### The maximum zone-centre phonon frequency without LO shift and transverse speed of sound of crystals of space group C2/c

The table below lists the maximum zone-centre phonon frequency without LO shift and transverse speed of sound of 12 crystals of space group C2/c. All values were calculated with PET-OMat-S in UPET.

```json
[
  {"crystal": "Hg2As3I", "max. phonon at Γ, no LO shift (cm⁻¹)": 236.47, "transverse speed of sound (km/s)": 1.302},
  {"crystal": "Pt4B3", "max. phonon at Γ, no LO shift (cm⁻¹)": 668.27, "transverse speed of sound (km/s)": 1.941},
  {"crystal": "CdNiSi2O6", "max. phonon at Γ, no LO shift (cm⁻¹)": 978.92, "transverse speed of sound (km/s)": 3.366},
  {"crystal": "PdAs2", "max. phonon at Γ, no LO shift (cm⁻¹)": 249.20, "transverse speed of sound (km/s)": 2.197},
  {"crystal": "SrCoGe2O6", "max. phonon at Γ, no LO shift (cm⁻¹)": 770.69, "transverse speed of sound (km/s)": 3.018},
  {"crystal": "Li5HfP3", "max. phonon at Γ, no LO shift (cm⁻¹)": 443.37, "transverse speed of sound (km/s)": 3.137},
  {"crystal": "Sc2AlN3", "max. phonon at Γ, no LO shift (cm⁻¹)": 676.39, "transverse speed of sound (km/s)": 5.985},
  {"crystal": "Co4B3", "max. phonon at Γ, no LO shift (cm⁻¹)": 720.01, "transverse speed of sound (km/s)": 3.539},
  {"crystal": "HfTi2N3", "max. phonon at Γ, no LO shift (cm⁻¹)": 634.59, "transverse speed of sound (km/s)": 4.027},
  {"crystal": "CsFeTe2", "max. phonon at Γ, no LO shift (cm⁻¹)": 239.01, "transverse speed of sound (km/s)": 0.908},
  {"crystal": "SrNiSi2O6", "max. phonon at Γ, no LO shift (cm⁻¹)": 996.97, "transverse speed of sound (km/s)": 3.901},
  {"crystal": "PtP2", "max. phonon at Γ, no LO shift (cm⁻¹)": 470.10, "transverse speed of sound (km/s)": 2.829}
]
```

- The transverse speed of sound is highest for Sc2AlN3 (5.985 km/s). It is lowest for CsFeTe2 (0.908 km/s).
- On the whole, the crystals with the higher maximum zone-centre phonon frequency without LO shift are also those with the higher transverse speed of sound.
- Compare SrCoGe2O6 with HfTi2N3. The maximum zone-centre phonon frequency without LO shift is 770.69 cm⁻¹ for SrCoGe2O6 and 634.59 cm⁻¹ for HfTi2N3. The transverse speed of sound, however, is 3.018 km/s for SrCoGe2O6 and 4.027 km/s for HfTi2N3, so it is lower for SrCoGe2O6.
- The comparison of Pt4B3 and Li5HfP3 likewise runs against the tendency. Pt4B3 has a maximum zone-centre phonon frequency without LO shift of 668.27 cm⁻¹, which is higher than the 443.37 cm⁻¹ of Li5HfP3. Its transverse speed of sound of 1.941 km/s is nevertheless lower than the 3.137 km/s of Li5HfP3.